**Calculated mean nearest-neighbour distance and density of crystals with the spinel structure that contain oxygen**

Calculated mean nearest-neighbour distance and density for 12 crystals with the spinel structure that contain oxygen are given in the table. The calculations used SevenNet-0 as implemented in SevenNet 0.13.0.

| crystal | mean nearest-neighbour distance (Å) | density (g/cm³) |
|---|---|---|
| Sc2ZnO4 | 2.0766 | 4.24 |
| Al2CoO4 | 1.9396 | 4.29 |
| Al2CuO4 | 1.9344 | 4.43 |
| CdAl2O4 | 1.9849 | 5.03 |
| ZnCr2O4 | 2.0078 | 5.10 |
| Cr2CuO4 | 2.0051 | 5.10 |
| MnNi2O4 | 1.9139 | 5.43 |
| CoNi2O4 | 1.9237 | 5.56 |
| Ni2CuO4 | 1.9529 | 5.74 |
| Ga2CuO4 | 2.0057 | 5.89 |
| Co2CuO4 | 1.9242 | 6.12 |
| Ga2CdO4 | 2.0587 | 6.27 |

The largest mean nearest-neighbour distance in the table belongs to Sc2ZnO4 (2.0766 Å), and the smallest to MnNi2O4 (1.9139 Å). Comparing the mean nearest-neighbour distance with the density across the table, no consistent relation emerges.